The mean nearest-neighbour distance and minimum direct gap given here for 8 films with (11-20) faces that contain nitrogen were obtained by calculation, using PBE as implemented in the unnamed code.

| crystal | crystal structure | film | mean nearest-neighbour distance (Å) | minimum direct gap (eV) |
|---|---|---|---|---|
| ZnSiN2(11-20) | P3m1 | 4.6 Å | 1.76 | 1.132 |
| AlN(11-20) | wurtzite | 6.3 Å | 1.83 | 2.763 |
| GaAlN2(11-20) | P3m1 | 9.5 Å | 1.88 | 2.218 |
| YAl6In2N9(11-20) | – | 10 Å, Y at the surface | 1.91 | 1.478 |
| GaInN2(11-20) | R3m | 5.1 Å | 1.95 | 0.633 |
| ScAlIn2N4(11-20) | – | 7 Å, Al at the surface | 1.96 | 1.363 |
| Y3In2N5(11-20) | R-3m | 3.4 Å | 2.15 | 0.766 |
| GaInAsN(11-20) | R3m | 7.4 Å | 2.18 | 0.454 |

Looking at the minimum direct gap and the mean nearest-neighbour distance side by side, one tends to fall as the other rises. Not every pair follows the trend. GaAlN2(11-20), whose minimum direct gap is larger than that of ZnSiN2(11-20) (2.218 eV versus 1.132 eV), has a mean nearest-neighbour distance of 1.88 Å, which is larger than the 1.76 Å found for ZnSiN2(11-20). GaInAsN(11-20) has the largest mean nearest-neighbour distance in this set, 2.18 Å, while ZnSiN2(11-20) has the smallest, 1.76 Å.